**Films that contain antimony: ionisation energy, minimum direct gap and electron affinity**

The table below lists the ionisation energy, minimum direct gap and electron affinity of 13 films that contain antimony, all calculated with PBE in VASP 6.6.1.

```
crystal             crystal structure                     film  ionisation energy (eV)  minimum direct gap (eV)  electron affinity (eV)
Al2SbAs(11-20)                    R3m                    4.2 Å                   5.371                    1.812                    3.68
GaInSbP(11-20)                    R3m                    4.3 Å                   5.204                    1.572                    3.67
Al2SbP(11-20)                     R3m                    8.3 Å                   5.118                    1.241                    4.18
Ga4SbAsP2(11-20)                  R3m                    6.1 Å                   5.047                    0.411                    4.74
Al3SbAsP(010)                    Imm2                    4.1 Å                   5.022                    1.374                    3.65
Al5B5Sb2N8(11-20)                   –   7 Å, Sb at the surface                   4.925                    1.376                    3.86
GaIn2Sb2As(010)                    Cm                    4.5 Å                   4.918                    1.433                    3.77
AlInSbAs(110)                  P222_1                   13.1 Å                   4.865                    0.832                    4.03
In3SbAsP(100)                       –   9 Å, As at the surface                   4.690                    0.570                    4.12
Al2Ga3Sb5(11-20)                    –   9 Å, Sb at the surface                   4.662                    1.013                    3.95
InSb(10-10)                  wurtzite                   16.1 Å                   4.522                    0.284                    4.24
In2BiSb(11-20)                    R3m                    9.5 Å                   4.339                    0.399                    3.94
Ca2Zn3SnSb4(10-11)                  –  14 Å, Sn at the surface                   3.673                    0.402                    3.32
```

There is a general tendency for the minimum direct gap to be larger in crystals whose ionisation energy is higher. Counterexample: Al2SbP(11-20), ionisation energy 5.118 eV, minimum direct gap 1.241 eV, against GaIn2Sb2As(010), ionisation energy 4.918 eV, minimum direct gap 1.433 eV. The ionisation energy is higher for Al2SbP(11-20), the minimum direct gap smaller.

A similar ionisation energy does not guarantee a similar minimum direct gap. For Ga4SbAsP2(11-20) the values are 5.047 eV and 0.411 eV, for Al3SbAsP(010) they are 5.022 eV and 1.374 eV. For minimum direct gap, the extremes are Al2SbAs(11-20) (1.812 eV), with the largest value, and InSb(10-10) (0.284 eV), with the smallest value.